For 6 crystals that contain silicon, the mean nearest-neighbour distance, density and band gap given here were calculated with LDA, using Quantum ESPRESSO. The column for mean atomic mass needs no calculation, since it follows from the chemical formula.

| crystal | mean nearest-neighbour distance (Å) | density (g/cm³) | band gap (eV) | mean atomic mass (u) |
|---|---|---|---|---|
| SiO2 (Fd-3m) | 1.60 | 1.982 | 5.3 | 20.03 |
| Si2N2O (Cmc2_1) | 1.66 | 2.832 | 5.0 | 20.04 |
| Zr2SiGeO8 (I-4m2) | 1.75 | 5.137 | 4.8 | 34.26 |
| CrSi2 (P6_222) | 2.44 | 5.273 | 0.3 | 36.06 |
| TaNbSi (P3m1) | 2.52 | 9.939 | 0.0 | 100.65 |
| SrAg2Si2 (I4/mmm) | 2.60 | 6.311 | 0.0 | 71.91 |

For the 3 crystals in the table that contain oxygen, the mean band gap comes to 5.0 eV. The remaining crystals have a mean of 0.1 eV. Crystals with a larger band gap mostly have a lower density. The band gaps given by LDA are as a rule smaller than measured band gaps. Volumes from LDA tend to be a little smaller than measured, which makes the densities slightly too high.